The formation energy, volume per atom, density and density of states near the Fermi level of 12 crystals that contain phosphorus were obtained from PBE+rVV10L calculations run in VASP, and the results are tabulated here.

```
crystal    structure  formation energy (eV/atom)  volume per atom (Å³)  density (g/cm³)  DOS within 0.2 eV of the Fermi level (states/eV per atom)
AsP4          I4/mmm                        0.36                17.637             3.74                                                       0.37
Zn3P2          Pn-3m                        0.01                18.364             4.67                                                       0.13
GeP3            R-3m                       -0.03                17.888             3.84                                                       0.22
SnP3            R-3m                       -0.06                21.026             4.18                                                       0.24
InP3            R-3m                       -0.09                20.273             4.25                                                       0.13
TaReMoP3         P-6                       -0.63                14.748            10.43                                                       0.36
Li2MnCoP2      P-4m2                       -0.67                13.316             3.94                                                       0.55
TaWMoP3          P-6                       -0.70                14.935            10.26                                                       0.33
TaVMoP3          P-6                       -0.83                14.509             8.03                                                       0.49
TaNbMoP3         P-6                       -0.90                15.370             8.33                                                       0.43
TaNbP2         P-6m2                       -1.00                15.936             8.75                                                       0.17
NbP          WC type                       -1.05                15.896             6.47                                                       0.25
```

Splitting the table into the 4 crystals that contain molybdenum and the rest gave mean densities of states near the Fermi level of 0.40 states/eV per atom and 0.26 states/eV per atom. In most cases, a higher density of states near the Fermi level went with a smaller volume per atom. AsP4 and TaWMoP3 went against this. With a density of states near the Fermi level of 0.37 states/eV per atom, AsP4 exceeded TaWMoP3, at 0.33 states/eV per atom, yet the volume per atom of AsP4 was 17.637 Å³ and thus larger than the 14.935 Å³ of TaWMoP3.